We report here the minimum optical phonon frequency and maximum zone-centre phonon frequency without LO shift of 11 crystals of space group Pa-3. Each value comes from a PET-OMat-S calculation run in UPET 0.3.1.

```
crystal,min. optical phonon at Γ (cm⁻¹),"max. phonon at Γ, no LO shift (cm⁻¹)"
FeS2,195,428.15
IrO2,185,665.95
AlP,131,427.70
ZnO2,119,845.88
OsS2,114,445.79
PtAs2,97,278.45
NiAs2,96,265.24
PdAs2,93,251.66
BaSb2,-28,203.99
HfO2,-111,678.04
TiO2,-234,656.15
```

The highest minimum optical phonon frequency in the table belongs to FeS2, at 195 cm⁻¹, and the lowest to TiO2, at -234 cm⁻¹. The maximum zone-centre phonon frequency without LO shift does not follow the minimum optical phonon frequency in any evident way for this set of crystals. Along the series NiAs2 96 cm⁻¹, PdAs2 93 cm⁻¹, PtAs2 97 cm⁻¹, the steps down the group do not all shift the minimum optical phonon frequency the same way. Imaginary phonon frequencies are reported here as negative values. If the table contains any, the structure in this form is not stable.